These are my r2SCAN results from VASP 6.6.1 for 9 crystals of space group P4/mmm, listing the band gap, mean nearest-neighbour distance, density and effective electron mass of each.

| crystal | band gap (eV) | mean nearest-neighbour distance (Å) | density (g/cm³) | electron mass (mₑ) |
|---|---|---|---|---|
| CsPbI2Cl | 1.79 | 3.2583 | 4.54 | 0.191 |
| ZrSiGe2O6 | 1.32 | 1.9955 | 5.09 | 0.242 |
| Ba2HfGeO6 | 2.15 | 2.1381 | 7.77 | 0.316 |
| KSn2BiO6 | 2.41 | 2.1807 | 7.25 | 0.368 |
| KNaTa2O6 | 2.67 | 2.1495 | 6.89 | 0.419 |
| RbN3 | 4.24 | 1.6598 | 2.72 | 0.643 |
| NaSr2AuO4 | 1.84 | 2.2016 | 6.44 | 0.667 |
| CsN3 | 4.23 | 1.7081 | 3.19 | 0.707 |
| SrZr2PbO6 | 3.57 | 2.2453 | 6.63 | 0.824 |

- Of all the entries, SrZr2PbO6 comes out with the largest effective electron mass (0.824 mₑ), while the smallest effective electron mass belongs to CsPbI2Cl (0.191 mₑ).
- In general, the effective electron mass and the band gap go up together here. Where the effective electron mass is larger, the band gap tends to be larger too.
- It doesn't hold for every pair. For NaSr2AuO4 I get an effective electron mass of 0.667 mₑ and a band gap of 1.84 eV, for KSn2BiO6 an effective electron mass of 0.368 mₑ and a band gap of 2.41 eV, so NaSr2AuO4 has the larger effective electron mass but its band gap is smaller.